This memo collects calculated elastic constant C44, bulk modulus, elastic constant C33 and elastic constant C13 for 10 crystals of space group P6_3mc. The calculations were run with PET-OMat-S in UPET 0.3.1.

| crystal | C44 (GPa) | bulk modulus (GPa) | C33 (GPa) | C13 (GPa) |
|---|---|---|---|---|
| Cs3K3ZnSe4 | 6.75 | 15.7 | 19 | 10.68 |
| Cs6ZnSe4 | 8.47 | 14.6 | 23 | 10.58 |
| CdCu2O3 | 9.08 | 109.9 | 174 | 94.44 |
| AlGa2Bi3 | 16.62 | 36.1 | 75 | 18.43 |
| Zn2CdSe3 | 19.24 | 50.1 | 99 | 31.20 |
| Zn2CdS3 | 22.66 | 60.9 | 123 | 37.54 |
| Zn2CdO3 | 28.55 | 111.3 | 188 | 86.31 |
| HfTaFe4 | 59.24 | 109.7 | 233 | 69.41 |
| Zr3SiC4 | 79.31 | 162.4 | 262 | 95.23 |
| TaCrAlC | 124.50 | 159.4 | 257 | 103.51 |

The bulk modulus and the elastic constant C13 mostly move in the same direction. A crystal with a higher bulk modulus usually also has a higher elastic constant C13. Compare Zn2CdO3 and CdCu2O3: the bulk modulus is higher for Zn2CdO3 (111.3 GPa as opposed to 109.9 GPa), yet the elastic constant C13 of Zn2CdO3 is lower, at 86.31 GPa against 94.44 GPa. The series Zn2CdO3 111.3 GPa, Zn2CdS3 60.9 GPa, Zn2CdSe3 50.1 GPa replaces one element by the next one down its group. The bulk modulus decreases at every step.